Listed below are 13 crystals of space group Fmmm, each with its volume per atom and maximum atomic spin moment, all calculated with PBE+U as implemented in VASP 6.6.1.

```
crystal       volume per atom (Å³)  max. spin moment of an atom (μB)
NaCa2Co3O6                   12.26                              1.35
Sr4Y2Ni2O9                   16.83                              1.62
V2Cr4O13                     11.65                              2.43
Cs2RbCo2F7                   17.56                              2.77
Ba4In2Fe2O9                  17.50                              3.64
Sr4In2Fe2O9                  16.43                              3.67
Ba2NaFe3O6                   15.62                              3.68
Sr2MnFeO5                    14.03                              4.16
Eu2Rh5Si4                    17.92                              6.71
Eu3Rh8C6                     13.65                              6.75
EuIn8Ag4                     23.83                              6.75
Sr4Gd2Pt6O13                 16.11                              6.84
LaGd2Ru8C6                   13.20                              6.93
```

In these data, knowledge of the volume per atom gives little indication of the maximum atomic spin moment. Sr4In2Fe2O9 and Sr4Gd2Pt6O13 have nearly the same volume per atom, 16.43 Å³ and 16.11 Å³, yet clearly different values of maximum atomic spin moment, 3.67 μB and 6.84 μB. Separating out the 3 crystals that contain indium gives a mean volume per atom of 19.25 Å³ for this group and 14.88 Å³ for the others.